Calculated data: degree of spin polarisation near the Fermi level and maximum atomic spin moment of 7 crystals of space group Fm-3m. Method: PBE. Program: SIESTA. The column for mean atomic mass is not computed. It is taken from the chemical formula.

```
crystal     degree of spin polarisation (%)  max. spin moment of an atom (μB)  mean atomic mass (u)
AlRu3                                   7.9                               1.0                  82.5
TaFePb2Se6                             31.7                               3.3                 112.5
Ni3Pd                                  74.5                               0.7                  70.6
CoCu3                                  76.6                               1.6                  62.4
Sr2HfFeO6                             100.0                               1.7                  50.6
La2TiFeO6                             100.0                               3.6                  47.8
Rb2CrF6                               100.0                               1.9                  37.4
```

A higher degree of spin polarisation near the Fermi level mostly goes with a lower mean atomic mass in this table. Compare TaFePb2Se6 with AlRu3. TaFePb2Se6 has the higher degree of spin polarisation near the Fermi level (31.7 % against 7.9 %), but its mean atomic mass is higher (112.5 u against 82.5 u).